Net spin moment per atom and formation energy for a set of crystals of four elements

Here we look at 15 crystals of four elements. Their net spin moment per atom and formation energy were calculated in VASP with PBE, and the table below shows the results. The mean atomic mass is included for comparison. It follows from the formula rather than from any calculation.

```
crystal              net moment per atom (μB)  formation energy (eV/atom)  mean atomic mass (u)
Sr3FeTeO7 (I4mm)                        0.376                       -2.02                  46.5
Na2Mn2BiAs (P4mm)                       1.323                       -0.12                  73.3
RbScFeN2 (P-4m2)                        0.440                       -0.48                  42.9
Fe2CuAuAs2 (P-4m2)                      0.721                        0.18                  87.0
Cs4CrPtF12 (R-3m)                       0.111                       -2.48                  55.9
CrAlCdS4 (Imma)                         0.429                       -0.83                  45.7
TiNb2RuO8 (P2/m)                        0.041                       -2.36                  38.6
Rb3Cr2HgGe2 (Pmmn)                      1.088                        0.40                  88.3
LuAg2RuO4 (C2/m)                        0.125                       -1.43                  69.5
V2Mn2Co11Ge5 (R-3m)                     0.967                       -0.21                  61.2
Ti3Al2CoC (Fd-3m)                       0.000                       -0.64                  38.4
Nb2FeCoS2 (Pm)                          0.516                       -0.41                  60.8
Sr2FePtO6 (P4/mmm)                      0.459                       -1.65                  52.2
KBaFe4As4 (Cmmm)                        0.000                       -0.43                  69.9
GaFeNiPt (F-43m)                        0.824                       -0.27                  94.8
```

Crystals with a larger net spin moment per atom tend to have a higher formation energy as well. Not every pair follows the trend. Compare Sr2FePtO6 and KBaFe4As4: the net spin moment per atom is 0.459 μB for Sr2FePtO6 and 0.000 μB for KBaFe4As4, while the formation energy is -1.65 eV/atom and -0.43 eV/atom, so here the formation energy is lower for the crystal whose net spin moment per atom is larger.

Likewise, the formation energy of Sr3FeTeO7, -2.02 eV/atom, is lower than that of Ti3Al2CoC, -0.64 eV/atom, even though the net spin moment per atom of Sr3FeTeO7 is larger (0.376 μB versus 0.000 μB). Of all the crystals here, Rb3Cr2HgGe2 has the highest formation energy (0.40 eV/atom), while Cs4CrPtF12 has the lowest (-2.48 eV/atom).